Films with (001) faces, calculated band gap and ionisation energy

The table below holds band gap and ionisation energy for 12 films with (001) faces. All values were calculated with HSE06@PBE using GPAW 26.7.0. Structures relaxed beforehand with LDA.

| crystal | crystal structure | film | band gap (eV) | ionisation energy (eV) |
|---|---|---|---|---|
| NaF(001) | rock salt | 6.8 Å | 7.798 | 8.634 |
| RbF(001) | rock salt | 16.4 Å | 6.803 | 7.428 |
| SiO2(001) | P4_12_12 | 8.6 Å | 5.644 | 9.265 |
| BaCO3(001) | Pnma | 4.4 Å | 5.056 | 5.873 |
| MgO(001) | rock salt | 4.2 Å | 4.976 | 6.511 |
| Mg4ZnO5(001) | Immm | 22.1 Å | 3.644 | 5.912 |
| AlGaO3(001) | C2/m | 22.0 Å | 3.485 | 8.143 |
| Ta2O5(001) | C2/m | 3.4 Å | 2.819 | 6.434 |
| AlGaInN3(001) | P2_1 | 4.9 Å | 2.484 | 6.598 |
| SiGe(001) | Pmma | 11.0 Å, H-capped | 1.729 | 5.088 |
| PbS(001) | rock salt | 8.8 Å | 1.370 | 4.599 |
| PdPtSe2S2(001) | P2_1/c | 8.4 Å | 0.565 | 5.249 |

The largest band gap belongs to NaF(001) (7.798 eV) and the smallest to PdPtSe2S2(001) (0.565 eV). Crystals with a higher ionisation energy mostly have a larger band gap as well. Exception: AlGaInN3(001) has the higher ionisation energy (6.598 eV vs 5.873 eV for BaCO3(001)), but its band gap is smaller (2.484 eV vs 5.056 eV). One more deviation concerns AlGaO3(001) and MgO(001). Of the two, AlGaO3(001) has the higher ionisation energy, 8.143 eV to 6.511 eV. Its band gap (3.485 eV) is nevertheless smaller than that of MgO(001) (4.976 eV).